We calculated the Fermi velocity, band gap and density of 7 crystals of space group Fm-3m with TPSS, using VASP, and collect the results in the table below.

| crystal | mean Fermi velocity (×10⁵ m/s) | band gap (eV) | density (g/cm³) |
|---|---|---|---|
| GaFe3 | 2.64 | 0.0 | 8.52 |
| AlFe3 | 2.60 | 0.0 | 7.00 |
| Au3Si | 11.62 | 0.0 | 14.99 |
| InAu3 | 13.46 | 0.0 | 15.89 |
| Fe3Si | 2.50 | 0.0 | 7.59 |
| Au3Pb | 10.50 | 0.0 | 16.48 |
| Au3Sn | 10.88 | 0.0 | 15.39 |

Among the crystals considered, Au3Pb has the highest density (16.48 g/cm³), whereas AlFe3 has the lowest density (7.00 g/cm³). In general, the density increases with the Fermi velocity, so that a higher Fermi velocity mostly goes along with a higher density. For Au3Si and Au3Pb the trend is reversed: Au3Si has the higher Fermi velocity of the two (11.62 ×10⁵ m/s against 10.50 ×10⁵ m/s), while its density is lower (14.99 g/cm³ against 16.48 g/cm³). The 4 crystals that contain gold have a mean density of 15.69 g/cm³, compared with 7.70 g/cm³ for the remaining crystals.